Comparing Poisson's ratio, mean nearest-neighbour distance and Grüneisen parameter among crystals of three elements

Below, 15 crystals of three elements are compared by their Poisson's ratio, mean nearest-neighbour distance and Grüneisen parameter, each calculated with PET-OMAD-S as implemented in UPET 0.3.1.

```
crystal,structure,Poisson's ratio,mean nearest-neighbour distance (Å),Grüneisen parameter at 300 K
CsBiS2,R-3m,0.2550,2.987,1.8
SrCd2As2,P-3m1,0.2664,2.795,1.4
Sc3AuRh2,P-3m1,0.3754,2.763,2.1
TaNbIr6,Fm-3m,0.2391,2.746,2.1
Al2CuAg,P2/m,0.3006,2.668,2.8
Sc4AsP3,Pm-3m,0.2269,2.645,1.6
Al8Ru3Os,Immm,0.2339,2.581,1.7
TiAlNi2,Heusler,0.3248,2.524,2.0
MgGeS3,R-3,0.3131,2.408,1.2
ScIn3N4,Pm-3m,0.2536,2.306,2.0
B2SbAs,R3m,0.2067,2.116,0.8
TaSiC2,P3m1,0.3081,1.952,0.7
Al6AsN5,P31m,0.2718,1.941,0.8
Si3SnC4,P-43m,0.1973,1.939,0.7
InHO2,Pmn2_1,0.2794,1.432,1.1
```

Broadly, crystals with a larger mean nearest-neighbour distance also tend to have a larger Grüneisen parameter. Not every crystal follows this pattern. Compare SrCd2As2 and TiAlNi2, whose mean nearest-neighbour distance values are 2.795 Å and 2.524 Å, respectively. Although the mean nearest-neighbour distance of SrCd2As2 is larger, its Grüneisen parameter (1.4) is smaller than that of TiAlNi2 (2.0). The mean nearest-neighbour distance spans from 1.432 Å for InHO2 up to 2.987 Å for CsBiS2. Al2CuAg and Sc4AsP3 have nearly the same mean nearest-neighbour distance (2.668 Å and 2.645 Å), yet their Grüneisen parameter values differ clearly, at 2.8 and 1.6.